# Calculated band gap, lattice parameter c and volume per atom of crystals of space group R-3c that contain oxygen

Using SIESTA 5.4.2 with LDA, we obtained the band gap, lattice parameter c and volume per atom of 8 crystals of space group R-3c that contain oxygen, listed below.

```
crystal  band gap (eV)  c (Å)  volume per atom (Å³)
SO3               1.68  11.37                 7.653
Cr2O3             1.02  13.74                 8.903
AlInO3            2.24  12.71                 9.696
LiWO3             0.00  13.36                10.192
TaCuO3            0.83  13.99                10.630
Y2O3              4.38  14.75                13.968
Bi2O3             1.79  13.87                15.741
Zr3O              0.00  15.35                17.101
```

Crystals with a larger volume per atom tend to have a larger lattice parameter c as well. AlInO3 and Cr2O3 go against this trend: AlInO3 has the larger volume per atom of the two (9.696 Å³ against 8.903 Å³), yet its lattice parameter c is smaller (12.71 Å against 13.74 Å). In this set, the lattice parameter c spans 11.37 Å (SO3) to 15.35 Å (Zr3O). The band gaps here, from LDA, are likely smaller than measured values.